We calculate maximum shift of a host atom, defect formation energy and gap between filled and empty levels for 15 point defects in crystals that contain hafnium with PBEsol, running VASP 6.6.1, and list the results below.

```
crystal     crystal structure                                             defect  max. shift of a host atom (Å)  defect formation energy (eV)  gap between filled and empty levels (eV)
Hf2SiGeO8               I-4m2         O vacancy (next to 1 Ge), cell of 35 atoms                           0.43                          3.77                                     3.617
ZrHfTi2O8                  Pm          O vacancy (site 1 of 8), cell of 23 atoms                           0.14                          5.03                                     0.201
HfPtSi                   Pnma                       Pt vacancy, cell of 23 atoms                           0.14                          3.14                                     0.000
ZrHf3O8                 P-4m2  Zr-on-Hf antisite (site 1 of 2), cell of 48 atoms                           0.02                          0.29                                     4.276
ZrHfO4                  P-4m2                       Hf vacancy, cell of 23 atoms                           0.26                         16.76                                     0.132
Zr3HfSi4S4               I4mm                  Si interstitial, cell of 25 atoms                           0.25                          4.83                                     0.000
Zr3HfO8                 P-42m         Zr vacancy (4-fold site), cell of 23 atoms                           0.28                         16.50                                     0.155
BaSrZrHfO6             P4/mmm                Hf-on-Zr antisite, cell of 40 atoms                           0.02                         −0.52                                     3.329
ZrHfS4                      –         Hf-on-Zr antisite, sheet, cell of 36 atoms                           0.02                         −0.09                                     1.033
HfTi3O8                  C222                  Xe interstitial, cell of 37 atoms                           1.49                          7.36                                     2.365
ZrHfSe4                 I-4m2                Hf-on-Zr antisite, cell of 30 atoms                           0.02                          0.09                                     0.000
HfSi4GeN8                 I-4                  Li interstitial, cell of 29 atoms                           0.39                          1.94                                     0.000
Zr2HfTiO8                  Pm                   H interstitial, cell of 25 atoms                           0.24                          0.99                                     0.000
Sr2HfO4              P4_2/ncm          O vacancy (site 3 of 3), cell of 27 atoms                           0.05                          6.79                                     0.639
HfSiO4                   Cmmm                Si-on-Hf antisite, cell of 24 atoms                           0.24                          3.00                                     2.162
```

The maximum shift of a host atom and the defect formation energy tend to rise together here: a larger maximum shift of a host atom usually comes with a higher defect formation energy. Not every pair follows the pattern. For the Li interstitial in HfSi4GeN8 and the O vacancy in Sr2HfO4, the maximum shifts of a host atom are 0.39 Å and 0.05 Å, so the Li interstitial in HfSi4GeN8 has the larger maximum shift of a host atom, yet the defect formation energies are 1.94 eV and 6.79 eV, and the defect formation energy of the Li interstitial in HfSi4GeN8 is the lower one. The comparison of the O vacancy in Hf2SiGeO8 with the Hf vacancy in ZrHfO4 yields a further exception. Here the O vacancy in Hf2SiGeO8 shows the larger maximum shift of a host atom, 0.43 Å against 0.26 Å for the Hf vacancy in ZrHfO4, and still its defect formation energy is lower, namely 3.77 eV rather than 16.76 eV. Among these crystals, 3 contain titanium. Their maximum shift of a host atom averages 0.62 Å, while the rest average 0.18 Å.